# Calculated band gap and effective hole mass of crystals that contain lanthanum

Scope: 6 crystals that contain lanthanum. Quantities: band gap and effective hole mass. Method: PW91, run in SIESTA 5.4.2. The geometries used here come from an earlier relaxation with PBE.

\begin{tabular}{lrrr}
\hline
crystal & structure & band gap (eV) & hole mass (mₑ) \\
\hline
LaYSc2O6 & P-3m1 & 3.2 & 1.614 \\
LaYSc2O6 & P-6m2 & 3.2 & 2.034 \\
LaScO3 & P6\_3/mmc & 3.3 & 1.944 \\
LaScGaN3 & P3m1 & 0.7 & 0.873 \\
LaCuSO & P4/nmm & 1.8 & 0.805 \\
LaLu2BiO6 & Pm & 3.1 & 1.769 \\
\hline
\end{tabular}

Of all entries, LaYSc2O6 (P-6m2) has the largest effective hole mass (2.034 mₑ). The smallest belongs to LaCuSO (0.805 mₑ). The band gap and the effective hole mass tend to rise together. Where the band gap is larger, the effective hole mass is mostly larger. The tendency does not hold for LaYSc2O6 (P-3m1) and LaLu2BiO6. Although LaYSc2O6 (P-3m1) has the larger band gap, 3.2 eV against 3.1 eV, its effective hole mass of 1.614 mₑ is smaller than the 1.769 mₑ of LaLu2BiO6.